### Computed formation energy, maximum atomic spin moment and mean nearest-neighbour distance for a set of crystals of space group Fm-3m

The following values of formation energy, maximum atomic spin moment and mean nearest-neighbour distance for 9 crystals of space group Fm-3m are calculated, not measured. The calculations used r2SCAN as implemented in VASP.

```
crystal	formation energy (eV/atom)	max. spin moment of an atom (μB)	mean nearest-neighbour distance (Å)
TiVF6	-3.519	2.40	1.911
Na2CoF6	-2.325	3.46	2.028
Sr2YFeO6	-2.744	2.58	2.080
Rb2CoF6	-2.493	3.46	2.107
Sr2TiRuO6	-2.806	1.44	2.117
Sr2MnMoO6	-2.704	4.08	2.117
Ba2FePbO6	-2.066	3.39	2.154
Sr2RuBiO6	-1.993	2.15	2.180
Li6VCl8	-2.006	2.64	2.519
```

The formation energy and the maximum atomic spin moment do not appear to be related in any consistent way here. In terms of maximum atomic spin moment, Sr2MnMoO6 comes top with 4.08 μB and Sr2TiRuO6 bottom with 1.44 μB.